Computed density, band gap and mean nearest-neighbour distance across crystals that contain cadmium

Calculations with r2SCAN in VASP gave the density, band gap and mean nearest-neighbour distance shown here. The set covers 6 crystals that contain cadmium. Mean atomic mass comes from the formula, not from the calculations.

```
crystal          mean atomic mass (u)  density (g/cm³)  band gap (eV)  mean nearest-neighbour distance (Å)
CdAg (P4/mmm)                     110             9.75          0.000                                2.918
CdCo3N (Pm-3m)                     61             8.98          0.000                                2.072
CdZnS2 (Pmmm)                      60             5.48          0.189                                2.575
MgZn5Cd2O8 (Pm)                    44             5.67          0.910                                1.992
MgCdGe2O4 (Pm)                     43             5.05          1.380                                1.918
Ca3CdO4 (Cmmm)                     37             4.50          3.226                                2.380
```

Split the table by whether the crystals contain oxygen. The 3 that do have a mean band gap of 1.839 eV. The others have 0.063 eV. In most cases, where the band gap is larger, the mean atomic mass is lower.